**Calculated values of densities of states at the Fermi level: crystals of three elements**

The following values of densities of states at the Fermi level for 15 crystals of three elements are calculated, not measured. The calculations used r2SCAN+SOC as implemented in the unnamed plane-wave code. Before these calculations, the structures had been relaxed using PBEsol. The mean atomic mass column is derived from the formula, not from the calculations.

| crystal | structure | DOS at the Fermi level (states/eV per atom) | mean atomic mass (u) |
|---|---|---|---|
| HfTiSi2 | P2_1/m | 0.205 | 70.6 |
| YAl2Si2 | P-3m1 | 0.300 | 39.8 |
| Zn2PI | P-6m2 | 0.161 | 72.2 |
| ZrTiGe | Cmcm | 1.151 | 70.6 |
| TiNbGe2 | Amm2 | 0.394 | 71.5 |
| Pt2SiGe | Pmn2_1 | 0.218 | 122.7 |
| Zn2SbI | P-6m2 | 0.279 | 94.9 |
| TaNbN2 | P-6m2 | 0.167 | 75.5 |
| Al2BiP | R-3m | 0.381 | 73.5 |
| Ga2BiSb | R3m | 0.033 | 117.5 |
| HfTiGe2 | P2_1/m | 0.166 | 92.9 |
| Zn2AsI | P-6m2 | 0.174 | 83.1 |
| ScTaRu2 | Heusler | 0.099 | 107.0 |
| K2WCl6 | Fm-3m | 1.101 | 52.7 |
| CdCu3O4 | Pm | 0.539 | 45.9 |

The density of states at the Fermi level ranges from 0.033 states/eV per atom for Ga2BiSb to 1.151 states/eV per atom for ZrTiGe. On the whole, the density of states at the Fermi level tends to be lower where the mean atomic mass is higher. The tendency does not hold for Pt2SiGe and Zn2PI. Although Pt2SiGe has a higher mean atomic mass (122.7 u, against 72.2 u for Zn2PI), its density of states at the Fermi level of 0.218 states/eV per atom is higher than the 0.161 states/eV per atom of Zn2PI. A similar mean atomic mass does not guarantee a similar density of states at the Fermi level: ZrTiGe and TiNbGe2 have a mean atomic mass of 70.6 u and 71.5 u, but a density of states at the Fermi level of 1.151 states/eV per atom and 0.394 states/eV per atom. Along the series Zn2PI 0.161 states/eV per atom, Zn2AsI 0.174 states/eV per atom, Zn2SbI 0.279 states/eV per atom, in which one element is replaced by the next down its group, the density of states at the Fermi level rises at each step.